Calculated density, density of states near the Fermi level and lattice parameter a for crystals of space group Cmcm that contain silicon

For 18 crystals of space group Cmcm that contain silicon, the density, density of states near the Fermi level and lattice parameter a were calculated with PBE using VASP, and the results are collected below. Keep in mind that the mean atomic mass comes straight from the formula, not from the calculations. The volumes here come from PBE, which usually makes them slightly too large and the densities slightly too small.

```
crystal	density (g/cm³)	DOS within 0.2 eV of the Fermi level (states/eV per atom)	mean atomic mass (u)	a (Å)
ScSi	3.3	0.53	36.5	3.999
SrSi	3.5	0.38	57.9	4.820
LiNiSi2	3.6	0.39	30.5	3.346
LiFeSi2	3.7	0.53	29.7	3.067
TiSi2	4.0	0.27	34.7	3.546
LiPdSi2	4.3	0.41	42.4	3.641
YSi	4.5	0.53	58.5	4.280
VSi2	4.5	0.56	35.7	3.404
ZrSi2	4.9	0.24	49.1	3.705
LaSi	5.4	0.75	83.5	4.586
ZrSi	5.6	0.28	59.7	3.777
LaMnSi2	5.6	0.40	62.5	4.159
CeNiSi2	6.2	1.10	63.7	4.109
AgPdSi2	6.8	0.38	67.6	3.727
HgPdSi2	8.4	0.46	90.8	4.004
TaSi2	8.7	0.42	79.0	3.564
YRe2SiC	10.6	0.45	100.3	3.952
LuRe2SiC	12.7	0.44	117.5	3.902
```

Of all the crystals listed, CeNiSi2 comes out with the highest density of states near the Fermi level (1.10 states/eV per atom), while ZrSi2 has the lowest (0.24 states/eV per atom). In this table, the density of states near the Fermi level and the lattice parameter a show no clear relation.